**Results for crystals of three elements: minimum direct gap and elastic constant C44**

Calculated minimum direct gap and elastic constant C44 for 11 crystals of three elements are tabulated here. Method: HSE06, program: VASP 6.6.1.

| crystal | minimum direct gap (eV) | C44 (GPa) |
|---|---|---|
| CaSiO3 (cubic perovskite) | 6.913 | 227 |
| TaIrSi (half-Heusler) | 2.272 | 124 |
| TaIrSn (half-Heusler) | 2.353 | 96 |
| NbRuAs (half-Heusler) | 2.547 | 94 |
| ZrIrSb (half-Heusler) | 2.600 | 86 |
| TiIrSb (half-Heusler) | 2.601 | 82 |
| ZrSiS4 (I4_1/amd) | 2.707 | 51 |
| ZrSiSe4 (I4_1/amd) | 1.866 | 38 |
| MgCdS2 (P-4m2) | 3.166 | 29 |
| LiPbBr3 (cubic perovskite) | 2.230 | 2 |
| ScCuS2 (R-3m) | 3.225 | 2 |

With almost equal minimum direct gap, 2.272 eV for TaIrSi and 2.230 eV for LiPbBr3, the two still differ clearly in elastic constant C44, at 124 GPa and 2 GPa. This table shows no consistent relation between the minimum direct gap and the elastic constant C44.